The values in the table were not taken from experiment but calculated with MACE-MPA-0+D3(BJ) in MACE: they gave the mean nearest-neighbour distance and density of 9 crystals that contain bromine. We obtained the mean atomic mass from the formula of each crystal, not from the calculations.

```
crystal            mean nearest-neighbour distance (Å)  density (g/cm³)  mean atomic mass (u)
BeBrCl (Pbam)                                    2.084            2.728                    41
CaBrCl (P2_12_12)                                2.766            2.899                    52
BrF3 (Cmc2_1)                                    1.868            3.212                    34
TiBr2F2 (Cmmm)                                   2.152            3.235                    49
RbBr (rock salt)                                 3.432            3.397                    83
Ba2Br2O (Cmmm)                                   2.926            4.868                    90
NiBr2 (R-3m)                                     2.520            5.248                    73
NiIBr (R3m)                                      2.604            5.699                    88
HgBr (I4/mmm)                                    2.597            7.375                   140
```

In this set, the mean nearest-neighbour distance ranged from 1.868 Å for BrF3 to 3.432 Å for RbBr. When the crystals were compared by mean atomic mass and by mean nearest-neighbour distance, a higher mean atomic mass was mostly matched by a larger mean nearest-neighbour distance. For HgBr compared with RbBr, the tendency was reversed. The mean atomic mass was 140 u against 83 u, while the mean nearest-neighbour distance was 2.597 Å against 3.432 Å, so HgBr had the higher mean atomic mass and still the smaller mean nearest-neighbour distance.